## Crystals that contain zinc: effective hole mass, effective electron mass and longitudinal speed of sound

Calculations with PBE in GPAW 26.7.0 gave the effective hole mass, effective electron mass and longitudinal speed of sound of 9 crystals that contain zinc. The table below shows the results.

| crystal | hole mass (mₑ) | electron mass (mₑ) | longitudinal speed of sound (km/s) |
|---|---|---|---|
| ZnTe (zinc blende) | 0.18 | 0.1 | 3.69 |
| Zn2TeSe (P3m1) | 0.20 | 0.1 | 3.91 |
| ZnIn4HgS8 (F-43m) | 1.05 | 0.1 | 4.40 |
| Zn3Te2S (I-4m2) | 0.21 | 0.1 | 4.02 |
| ZnO (wurtzite) | 0.41 | 0.1 | 5.81 |
| MgZnSe2 (Pmc2_1) | 0.39 | 0.1 | 4.34 |
| ZnO (rock salt) | 0.79 | 0.2 | 6.17 |
| Ta2Zn2O7 (Fd-3m) | 1.28 | 0.3 | 5.68 |
| MgZnSiO4 (Imma) | 1.16 | 0.3 | 8.31 |

Crystals with a higher longitudinal speed of sound mostly have a larger effective hole mass as well. ZnO (wurtzite) and ZnIn4HgS8 are an exception. ZnO (wurtzite) has the higher longitudinal speed of sound (5.81 km/s against 4.40 km/s). Yet its effective hole mass is smaller, at 0.41 mₑ against 1.05 mₑ. The mean longitudinal speed of sound is 6.49 km/s for the 4 crystals that contain oxygen. It is 4.07 km/s for the rest.